**The density, formation energy and minimum direct gap of crystals that contain mercury from calculation**

The table lists the density, formation energy and minimum direct gap of 10 crystals that contain mercury. I calculated all values with PBEsol in VASP 6.6.1.

\begin{tabular}{lrrrr}
\hline
crystal & structure & density (g/cm³) & formation energy (eV/atom) & minimum direct gap (eV) \\
\hline
Hg4SiS6 & Cc & 6.66 & -0.315 & 0.39 \\
Cd4HgS5 & P6\_3mc & 5.39 & -0.529 & 0.57 \\
NiHgO2 & P2\_1/c & 9.54 & -0.596 & 0.66 \\
Ga2HgTe4 & I-4 & 6.44 & -0.261 & 0.72 \\
KHgO & C2/m & 5.71 & -0.773 & 1.00 \\
Zn3HgS4 & P-4m2 & 5.28 & -0.641 & 1.10 \\
Al2HgTe4 & I-4 & 5.73 & -0.338 & 1.16 \\
Mg4HgS5 & R3m & 3.29 & -1.162 & 1.29 \\
Mg3HgSe2S2 & Pmm2 & 4.12 & -1.019 & 1.35 \\
NaHgAs3O6 & R3 & 4.39 & -1.133 & 1.79 \\
\hline
\end{tabular}

Where the density is higher, the formation energy is mostly higher too. NiHgO2 does not follow this: its density is higher than that of Ga2HgTe4 (9.54 g/cm³ against 6.44 g/cm³), yet its formation energy is lower (-0.596 eV/atom against -0.261 eV/atom). At the top of the formation energy range is Ga2HgTe4 with -0.261 eV/atom, and at the bottom is Mg4HgS5 with -1.162 eV/atom. KHgO and Al2HgTe4 have nearly the same density (5.71 g/cm³ and 5.73 g/cm³) but clearly different values of the formation energy (-0.773 eV/atom and -0.338 eV/atom).